**Calculated work function and density of states near the Fermi level of films with (110) faces**

The table below gives the work function and density of states near the Fermi level of 12 films with (110) faces, all calculated with PBE in CP2K 2026.2. Before these calculations, the structures were relaxed with PBEsol.

<table>
<tr><th>crystal</th><th>crystal structure</th><th>film</th><th>work function (eV)</th><th>DOS within 0.2 eV of the Fermi level (states/eV per atom)</th></tr>
<tr><td>Li2ScAg2(110)</td><td>C2/m</td><td>10.4 Å</td><td>2.757</td><td>0.549</td></tr>
<tr><td>ZrN(110)</td><td>rock salt</td><td>14.5 Å</td><td>2.708</td><td>0.345</td></tr>
<tr><td>Ti(110)</td><td>fcc</td><td>12.9 Å</td><td>3.079</td><td>1.567</td></tr>
<tr><td>ScCd(110)</td><td>CsCl type</td><td>14.8 Å</td><td>3.837</td><td>1.270</td></tr>
<tr><td>LuSe(110)</td><td>rock salt</td><td>9.8 Å</td><td>3.143</td><td>0.707</td></tr>
<tr><td>AlNi(110)</td><td>CsCl type</td><td>12.1 Å</td><td>4.697</td><td>0.442</td></tr>
<tr><td>HfN(110)</td><td>rock salt</td><td>7.9 Å</td><td>3.578</td><td>0.586</td></tr>
<tr><td>Li2GaIr(110)</td><td>F-43m</td><td>6.3 Å</td><td>3.763</td><td>0.233</td></tr>
<tr><td>MgAg(110)</td><td>CsCl type</td><td>7.0 Å</td><td>3.982</td><td>0.455</td></tr>
<tr><td>Al4Pt(110)</td><td>I4/m</td><td>4.4 Å</td><td>4.414</td><td>0.572</td></tr>
<tr><td>CoSi2(110)</td><td>fluorite</td><td>5.6 Å</td><td>4.899</td><td>0.499</td></tr>
<tr><td>ZrRu(110)</td><td>CsCl type</td><td>13.7 Å</td><td>4.249</td><td>0.601</td></tr>
</table>

No consistent connection between the work function and the density of states near the Fermi level can be seen among these crystals. The work functions of ScCd(110) and Li2GaIr(110), 3.837 eV and 3.763 eV, are nearly equal, whereas their densities of states near the Fermi level, 1.270 states/eV per atom and 0.233 states/eV per atom, are distinctly apart. No crystal in the table exceeds the density of states near the Fermi level of Ti(110), which is 1.567 states/eV per atom, and none falls below that of Li2GaIr(110), which is 0.233 states/eV per atom.